Outward shift of the neighbours, defect formation energy and maximum shift of a host atom for point defects in crystals that contain titanium

Listed below are 9 point defects in crystals that contain titanium with their outward shift of the neighbours, defect formation energy and maximum shift of a host atom. All values were calculated with PET-OMat-S, using UPET 0.3.1.

```json
[
  {"crystal": "SrTiO3", "crystal structure": "cubic perovskite", "defect": "Ti-on-Sr antisite, cell of 40 atoms", "mean outward shift of neighbours (Å)": -0.05, "defect formation energy (eV)": 4.733, "max. shift of a host atom (Å)": 0.1},
  {"crystal": "Ti4NbN5", "crystal structure": "R-3m", "defect": "N vacancy (site 1 of 3), cell of 39 atoms", "mean outward shift of neighbours (Å)": 0.00, "defect formation energy (eV)": 1.869, "max. shift of a host atom (Å)": 0.1},
  {"crystal": "ZrTiN2", "crystal structure": "R-3m", "defect": "Zr vacancy, cell of 31 atoms", "mean outward shift of neighbours (Å)": 0.06, "defect formation energy (eV)": 2.850, "max. shift of a host atom (Å)": 0.1},
  {"crystal": "ZrTi2N3", "crystal structure": "P-3m1", "defect": "N vacancy (next to 6 Ti), cell of 23 atoms", "mean outward shift of neighbours (Å)": 0.08, "defect formation energy (eV)": 2.716, "max. shift of a host atom (Å)": 0.1},
  {"crystal": "TiNbC2", "crystal structure": "P4/mmm", "defect": "C vacancy (next to 4 Nb and 2 Ti), cell of 31 atoms", "mean outward shift of neighbours (Å)": 0.09, "defect formation energy (eV)": 0.349, "max. shift of a host atom (Å)": 0.1},
  {"crystal": "HfTi4N5", "crystal structure": "C2/m", "defect": "N vacancy (next to 6 Ti), cell of 29 atoms", "mean outward shift of neighbours (Å)": 0.11, "defect formation energy (eV)": 2.966, "max. shift of a host atom (Å)": 0.1},
  {"crystal": "HfTi2CN2", "crystal structure": "I4/mmm", "defect": "Ti vacancy, cell of 29 atoms", "mean outward shift of neighbours (Å)": 0.11, "defect formation energy (eV)": 3.818, "max. shift of a host atom (Å)": 0.1},
  {"crystal": "TiPbBi2O6", "crystal structure": "R3", "defect": "Bi vacancy (site 2 of 2), cell of 29 atoms", "mean outward shift of neighbours (Å)": 0.27, "defect formation energy (eV)": 3.788, "max. shift of a host atom (Å)": 0.5},
  {"crystal": "LiTi2InO6", "crystal structure": "R3", "defect": "Ti vacancy (site 1 of 2), cell of 39 atoms", "mean outward shift of neighbours (Å)": 0.36, "defect formation energy (eV)": 13.958, "max. shift of a host atom (Å)": 0.6}
]
```

The Ti vacancy in LiTi2InO6 has the largest outward shift of the neighbours in the table, at 0.36 Å, and the Ti-on-Sr antisite in SrTiO3 the smallest, at -0.05 Å. The outward shift of the neighbours and the maximum shift of a host atom broadly rise together in this table. Mean outward shift of the neighbours: 0.19 Å for the 3 crystals that contain oxygen, 0.07 Å for the rest.

The defects are neutral. Their energies are for atoms exchanged with the pure elements.